**Computed band gaps for crystals of space group P-62m**

Using HSE06 in VASP, we calculated the band gaps of 14 crystals of space group P-62m, and the results are collected in the table below. Before any of these values were calculated, the structures were relaxed using r2SCAN. The mean atomic mass needs no calculation of this kind, as it follows from the formula alone.

```
crystal   band gap (eV)  mean atomic mass (u)
TiIrSi             0.00                 89.39
Al6Sb5As           0.00                 70.47
TiPdSi             0.00                 60.79
CaAs               0.38                 57.50
ZrO                0.00                 53.61
K5LiSe3            2.23                 48.82
Y3CoO6             0.00                 42.16
Y3VO6              2.39                 41.37
Y3TiO6             0.00                 41.06
Mg4AsCl5           3.61                 34.94
Ba2H3NO6           4.55                 32.31
NaS                1.99                 27.52
Sr2H3NO6           4.71                 24.02
Ca2H3NO6           4.69                 16.10
```

Swapping one element for those below it in its group does not change the band gap in one direction: Ca2H3NO6 4.69 eV, Sr2H3NO6 4.71 eV, Ba2H3NO6 4.55 eV. A higher mean atomic mass tends to go with a smaller band gap in this table. The comparison of CaAs with Y3TiO6 goes against the trend. With 57.50 u to 41.06 u, CaAs has the higher mean atomic mass, but with 0.38 eV to 0.00 eV, its band gap is the larger of the two. Another pair that goes against the trend is Y3VO6 and NaS. Although Y3VO6 has a higher mean atomic mass (41.37 u, against 27.52 u for NaS), its band gap is larger: 2.39 eV as opposed to 1.99 eV. A mean band gap of 4.65 eV for the 3 crystals that contain hydrogen compares with 0.96 eV for all the others.